The table below lists the Debye temperature, volume per atom and Fermi velocity of 6 crystals that contain aluminium, calculated with optB86b-vdW in VASP 6.6.1. Unlike the other columns, the mean atomic mass comes from the formula alone and not from the calculations.

| crystal | elastic Debye temperature (K) | volume per atom (Å³) | mean Fermi velocity (×10⁵ m/s) | mean atomic mass (u) |
|---|---|---|---|---|
| LiAl2Rh (Heusler) | 483.81 | 13.6 | 8.2 | 40.95 |
| Al2RhOs (Heusler) | 477.53 | 13.5 | 8.2 | 86.78 |
| Al2Cu (antifluorite) | 487.46 | 15.9 | 11.4 | 39.17 |
| Al2Ni (antifluorite) | 482.96 | 15.1 | 9.0 | 37.55 |
| LiAl (Fd-3m) | 576.39 | 16.1 | 5.3 | 16.96 |
| Al2Ru (antifluorite) | 368.26 | 16.6 | 7.7 | 51.68 |

At 576.39 K, the Debye temperature of LiAl is the highest listed here. The lowest value, 368.26 K, is that of Al2Ru. As a rule, though with some exceptions, the crystals with the higher mean atomic masses have the lower Debye temperatures. Not every pair follows the pattern. For LiAl2Rh and Al2Ni, the mean atomic masses are 40.95 u and 37.55 u, so LiAl2Rh has the higher mean atomic mass, yet the Debye temperatures are 483.81 K and 482.96 K, and the Debye temperature of LiAl2Rh is the higher one.